The table lists change in volume per atom and substitution energy for 16 germanium-doped crystals. All values were calculated with SevenNet-l3i5 in SevenNet.

| crystal | crystal structure | defect | change in volume (%) | substitution energy (eV) |
|---|---|---|---|---|
| AuSb2 | Pa-3 | Ge-doped, cell of 24 atoms | -1.401 | 0.22 |
| Ti3Al | P6_3/mmc | Ge-doped, cell of 24 atoms | -0.730 | -0.64 |
| CdTe | zinc blende | Ge-doped, cell of 32 atoms | -0.431 | 1.29 |
| Al3AsP2 | P3m1 | Ge-doped, cell of 24 atoms | 0.195 | 1.36 |
| GaCuS2 | I-42d | Ge-doped, cell of 32 atoms | 0.277 | 1.36 |
| AlGaO3 | R3c | Ge-doped, cell of 40 atoms | 0.312 | 4.75 |
| Ti3SiC2 | P6_3/mmc | Ge-doped, cell of 48 atoms | 0.340 | -0.10 |
| GaAlN2 | Cm | Ge-doped, cell of 32 atoms | 0.520 | 1.61 |
| TiTaSi4 | Amm2 | Ge-doped, cell of 30 atoms | 0.531 | 0.34 |
| ZnSnP2 | P-4m2 | Ge-doped, cell of 32 atoms | 0.812 | 0.68 |
| CoNiSi4 | R-3m | Ge-doped, cell of 24 atoms | 0.891 | 0.64 |
| SiC | P6_3mc | Ge-doped, cell of 48 atoms | 2.985 | 3.56 |
| InN | zinc blende | Ge-doped, cell of 32 atoms | 4.112 | 2.01 |
| GaNO4 | I-4 | Ge-doped, cell of 24 atoms | 4.488 | -0.27 |
| Sc2InN3 | Immm | Ge-doped, cell of 30 atoms | 4.610 | 4.21 |
| GaInP2 | R-3m | Ge-doped, cell of 28 atoms | 8.769 | -1.09 |

No clear tendency links the change in volume per atom to the substitution energy in these data.

The workflow treats the defects as neutral. The reference for exchanged atoms is the pure elements.